### The maximum atomic spin moment, gap between filled and empty levels and defect formation energy of point defects in crystals that contain magnesium

Each row of the table is one of 9 point defects in crystals that contain magnesium. The columns give the maximum atomic spin moment, gap between filled and empty levels and defect formation energy from r2SCAN+rVV10 calculations. The unnamed code was used for all of them.

| crystal | crystal structure | defect | max. spin moment of an atom (μB) | gap between filled and empty levels (eV) | defect formation energy (eV) |
|---|---|---|---|---|---|
| MgMnTeO6 | P312 | Mn interstitial, cell of 28 atoms | 2.562 | 0.00 | −0.182 |
| Mg2VO3 | Immm | O vacancy (site 2 of 2), cell of 47 atoms | 2.275 | 2.15 | 6.573 |
| Mg6NiO8 | Fm-3m | Mg interstitial, cell of 31 atoms | 0.908 | 0.46 | −4.671 |
| MgO | rock salt | F interstitial, cell of 55 atoms | 0.634 | 2.26 | 2.357 |
| MgZn3Cd2O6 | Cm | Cd vacancy (site 2 of 2), cell of 35 atoms | 0.326 | 0.00 | 5.293 |
| Mg3BN3 | P4/mmm | Mg vacancy (4-fold site), cell of 55 atoms | 0.314 | 0.00 | 4.835 |
| Mg2SiO4 | spinel | Mg vacancy, cell of 55 atoms | 0.200 | 0.00 | 9.066 |
| RbMgF3 | cubic perovskite | Rb vacancy, cell of 39 atoms | 0.047 | 0.00 | 7.577 |
| KMgF3 | cubic perovskite | K vacancy, cell of 39 atoms | 0.043 | 0.00 | 7.525 |

- The Mg vacancy in Mg2SiO4 has the highest defect formation energy here, 9.066 eV. The Mg interstitial in Mg6NiO8 has the lowest, −4.671 eV.
- The defect formation energy and the maximum atomic spin moment tend to move in opposite directions. A higher defect formation energy mostly comes with a smaller maximum atomic spin moment.
- An exception appears with the O vacancy in Mg2VO3 and the F interstitial in MgO. Of the two, the O vacancy in Mg2VO3 has the higher defect formation energy: 6.573 eV versus 2.357 eV. Its maximum atomic spin moment, however, is larger: 2.275 μB versus 0.634 μB.

The defect energies use the pure elements as the source and sink of atoms. The defects themselves are neutral.